We calculated the mean nearest-neighbour distances of 8 crystals of space group Pnma at the PBEsol level with VASP. The values are listed in the table below. The mean atomic mass listed in the table is not a calculated quantity but follows directly from the chemical formula.

| crystal | mean atomic mass (u) | mean nearest-neighbour distance (Å) |
|---|---|---|
| ZrPb | 149.2 | 2.936 |
| LaPtSn | 150.9 | 2.847 |
| LaSi | 83.5 | 2.800 |
| BiSbSe3 | 113.5 | 2.731 |
| Ta2As3 | 117.3 | 2.610 |
| Gd2Se2O | 97.7 | 2.487 |
| NbPtSi | 105.4 | 2.476 |
| CrNiO4 | 29.1 | 1.697 |

As a rule, though not in every case, the mean nearest-neighbour distance is larger for crystals whose mean atomic mass is higher. A comparison of Ta2As3 and LaSi runs against this tendency. Ta2As3 has the higher mean atomic mass of the two (117.3 u against 83.5 u), while its mean nearest-neighbour distance (2.610 Å) is smaller than that of LaSi (2.800 Å). Across the table, the mean nearest-neighbour distance is largest for ZrPb (2.936 Å) and smallest for CrNiO4 (1.697 Å).